For 10 crystals of space group C2/m that contain oxygen, the table reports the band gap, density and mean nearest-neighbour distance as calculated with PBEsol in VASP.

```json
[
  {"crystal": "MgMnO2", "band gap (eV)": 0.983, "density (g/cm³)": 4.6, "mean nearest-neighbour distance (Å)": 2.12},
  {"crystal": "Mg4HfTiO8", "band gap (eV)": 2.980, "density (g/cm³)": 4.8, "mean nearest-neighbour distance (Å)": 1.99},
  {"crystal": "Cs3GaO3", "band gap (eV)": 2.866, "density (g/cm³)": 5.4, "mean nearest-neighbour distance (Å)": 2.31},
  {"crystal": "InCu7O4", "band gap (eV)": 0.284, "density (g/cm³)": 6.2, "mean nearest-neighbour distance (Å)": 1.88},
  {"crystal": "VInCd2O6", "band gap (eV)": 1.154, "density (g/cm³)": 6.9, "mean nearest-neighbour distance (Å)": 1.96},
  {"crystal": "TlCu7O4", "band gap (eV)": 0.522, "density (g/cm³)": 7.0, "mean nearest-neighbour distance (Å)": 1.89},
  {"crystal": "InAg7O4", "band gap (eV)": 0.000, "density (g/cm³)": 7.3, "mean nearest-neighbour distance (Å)": 2.08},
  {"crystal": "Pr2Ta2O9", "band gap (eV)": 0.000, "density (g/cm³)": 7.6, "mean nearest-neighbour distance (Å)": 2.03},
  {"crystal": "HfW3O8", "band gap (eV)": 0.000, "density (g/cm³)": 10.4, "mean nearest-neighbour distance (Å)": 1.99},
  {"crystal": "InAu7O4", "band gap (eV)": 0.369, "density (g/cm³)": 12.0, "mean nearest-neighbour distance (Å)": 2.06}
]
```

The table places InAu7O4 at the top in density with 12.0 g/cm³ and MgMnO2 at the bottom with 4.6 g/cm³. A larger band gap generally goes along with a lower density in this table, although the trend is not strict. InAu7O4 runs against this trend. Its band gap is larger than that of InAg7O4 (0.369 eV against 0.000 eV), yet its density is higher (12.0 g/cm³ against 7.3 g/cm³).

Band gaps calculated with PBEsol are usually smaller than measured ones.